Each row is one of 8 films with (11-20) faces, and the columns give the electron affinity, minimum direct gap and ionisation energy. The numbers are calculated, using PBEsol+D3(BJ) as implemented in GPAW. The geometry of each crystal comes from an earlier relaxation with PBEsol.

| crystal | crystal structure | film | electron affinity (eV) | minimum direct gap (eV) | ionisation energy (eV) |
|---|---|---|---|---|---|
| MgCdTeS(11-20) | P3m1 | 8.6 Å | 3.996 | 1.9 | 5.9 |
| Ga2AsP(11-20) | P3m1 | 3.9 Å | 3.696 | 1.9 | 5.6 |
| AlGaSbP(11-20) | P3m1 | 4.1 Å | 3.928 | 1.7 | 5.5 |
| GaInP2(11-20) | R3m | 8.0 Å | 4.075 | 1.6 | 5.3 |
| AlGaPN(11-20) | P3m1 | 7.0 Å | 4.274 | 1.1 | 5.4 |
| Ga2AsN(11-20) | P3m1 | 5.4 Å | 4.495 | 1.0 | 5.1 |
| MgSiAs2(11-20) | P3m1 | 10.1 Å | 4.297 | 0.4 | 4.7 |
| Al2GaAsP2(11-20) | P3m1 | 5.9 Å | 5.064 | 0.4 | 5.4 |

- As a rough pattern, crystals with a larger electron affinity tend to have a smaller minimum direct gap, though not every pair follows it.
- MgCdTeS(11-20) and AlGaSbP(11-20) go against the trend. MgCdTeS(11-20) has the larger electron affinity of the two (3.996 eV versus 3.928 eV), but its minimum direct gap of 1.9 eV is larger than the 1.7 eV we get for AlGaSbP(11-20).
- Take AlGaPN(11-20) and MgSiAs2(11-20), with electron affinity values of 4.274 eV and 4.297 eV. Those are nearly the same, but the minimum direct gap comes out as 1.1 eV for AlGaPN(11-20) and 0.4 eV for MgSiAs2(11-20).